For 11 crystals of space group P4/nmm that contain fluorine, the band gap, lattice parameter a and formation energy were calculated with PBEsol using the unnamed plane-wave code. The results are tabulated below.

<table>
<tr><th>crystal</th><th>band gap (eV)</th><th>a (Å)</th><th>formation energy (eV/atom)</th></tr>
<tr><td>SmCoBiF</td><td>0.0</td><td>4.244</td><td>−1.4854</td></tr>
<tr><td>SmCoPF</td><td>0.0</td><td>3.760</td><td>−2.0922</td></tr>
<tr><td>SmCoAsF</td><td>0.0</td><td>3.891</td><td>−1.9167</td></tr>
<tr><td>SmCoSbF</td><td>0.0</td><td>4.127</td><td>−1.6977</td></tr>
<tr><td>CaHgBiF</td><td>0.0</td><td>4.365</td><td>−1.5204</td></tr>
<tr><td>CaZnBiF</td><td>0.2</td><td>4.192</td><td>−1.6133</td></tr>
<tr><td>CaCdBiF</td><td>0.2</td><td>4.346</td><td>−1.6099</td></tr>
<tr><td>CaMgBiF</td><td>0.6</td><td>4.361</td><td>−1.7594</td></tr>
<tr><td>BaAgSeF</td><td>1.3</td><td>4.302</td><td>−2.0667</td></tr>
<tr><td>PbClF</td><td>3.3</td><td>4.068</td><td>−1.8190</td></tr>
<tr><td>LaOF</td><td>4.6</td><td>4.040</td><td>−3.8890</td></tr>
</table>

CaHgBiF had the largest lattice parameter a, at 4.365 Å, and SmCoPF the smallest, at 3.760 Å. The formation energy mostly rose with the lattice parameter a across the table. CaMgBiF (lattice parameter a 4.361 Å, formation energy −1.7594 eV/atom) and SmCoBiF (lattice parameter a 4.244 Å, formation energy −1.4854 eV/atom) did not fit: the crystal with the larger lattice parameter a had the lower formation energy. The series SmCoPF 3.760 Å, SmCoAsF 3.891 Å, SmCoSbF 4.127 Å, SmCoBiF 4.244 Å differed in one element only, taken down a group, and the lattice parameter a grew at each step. Averaged over the 5 crystals that contain bismuth, the lattice parameter a was 4.302 Å, against 4.031 Å for the rest. Band gaps calculated with PBEsol are usually smaller than measured ones.